We ran TPSS calculations in VASP for 9 crystals of space group P4/mmm that contain arsenic, and the table gives their density and lattice parameter a. The mean atomic mass is fixed by the chemical formula rather than computed.

```
crystal    density (g/cm³)  a (Å)  mean atomic mass (u)
BaTaAsO2               7.8  4.216                 85.04
Li5MoAs2N              4.0  5.557                 32.72
Sc5GaAs6               5.0  3.842                 62.00
Li5TiAs2N              3.3  5.564                 27.38
Li5HfAs2N              4.6  5.638                 41.89
Li5ZrAs2N              3.5  5.672                 32.20
Al2SbAs                4.9  3.916                 62.66
RbZn4As3               5.4  4.134                 71.47
In2SbAs                6.8  4.194                106.58
```

The highest density in the table belongs to BaTaAsO2, at 7.8 g/cm³. At the other end is Li5TiAs2N, with 3.3 g/cm³. The mean atomic mass and the density tend to rise together: a higher mean atomic mass usually comes with a higher density. The tendency does not hold for Al2SbAs and Sc5GaAs6. The mean atomic mass of Al2SbAs is higher, at 62.66 u against 62.00 u, but its density is lower: 4.9 g/cm³ against 5.0 g/cm³. For reference, the density follows from the mean atomic mass and the volume per atom: divide the first by the second, with mass in u and volume in Å³, and multiply by 1.6605 to get g/cm³.